# Density and volume per atom of crystals that contain niobium

The table below lists density and volume per atom for 9 crystals that contain niobium, calculated with PET-OMAD-S in UPET 0.3.1. The mean atomic mass is not a calculated result. It follows directly from the formula.

```
crystal,structure,mean atomic mass (u),density (g/cm³),volume per atom (Å³)
Y2ScNbO7,Cm,39,4.2,15.553
NbO2,Pbca,42,6.0,11.553
TaNbO5,P2_1/m,51,6.1,13.756
TaNbO5,Pmc2_1,51,4.8,17.476
Nb4SiC3,P6_3/mmc,54,7.3,12.353
TaNb3CN3,Pmm2,64,9.9,10.804
Nb3Al2Mo3,R32,78,8.1,15.888
TaNb3Bi2P2,Pmm2,117,10.3,19.023
NbIr3,Cu3Au type,167,19.0,14.643
```

Mean atomic mass and volume per atom show no clear relation in this table.

Keep in mind that a calculation like this says nothing about whether each crystal can actually be made, and some are purely hypothetical.